# Calculated gap between filled and empty levels, maximum shift of a host atom and outward shift of the neighbours of point defects in crystals that contain oxygen

PBEsol calculations in VASP give the gap between filled and empty levels, maximum shift of a host atom and outward shift of the neighbours of the 7 point defects in crystals that contain oxygen listed here.

```
crystal    crystal structure                                                                                      defect  gap between filled and empty levels (eV)  max. shift of a host atom (Å)  mean outward shift of neighbours (Å)
MgGeO3                   R-3                                                                Ge vacancy, cell of 39 atoms                                      0.00                            0.3                                  0.23
SrTiO3                I4/mcm                                                   O vacancy (6-fold site), cell of 39 atoms                                      0.00                            0.2                                  0.14
Li2TaNbO6                 R3                                                  Li vacancy (site 1 of 2), cell of 39 atoms                                      0.00                            0.1                                  0.10
SiGeSn2O8                 Pm                                                   O vacancy (site 2 of 8), cell of 47 atoms                                      1.04                            0.3                                  0.04
LuScTa2O8                 P2                                   O vacancy (next to 1 Lu, 1 Sc and 1 Ta), cell of 23 atoms                                      0.83                            0.1                                 -0.03
SiO2                  rutile                                                                 O vacancy, cell of 23 atoms                                      3.59                            0.1                                 -0.05
SiGeO4                  Cmmm  O vacancy (next to 1 Ge and 2 Si), +2% biaxial strain in the (001) plane, cell of 23 atoms                                      3.01                            0.7                                 -0.18
```

The outward shift of the neighbours ranges from -0.18 Å for the O vacancy in SiGeO4 to 0.23 Å for the Ge vacancy in MgGeO3. Crystals with a larger outward shift of the neighbours mostly have a smaller gap between filled and empty levels. Compare the O vacancy in SiGeSn2O8 with the O vacancy in LuScTa2O8: outward shift of the neighbours 0.04 Å against -0.03 Å, gap between filled and empty levels 1.04 eV against 0.83 eV. The outward shift of the neighbours of the O vacancy in SiGeSn2O8 is larger, and still its gap between filled and empty levels is larger. For the 3 crystals that contain silicon, the mean outward shift of the neighbours is -0.06 Å. For the rest it is 0.11 Å.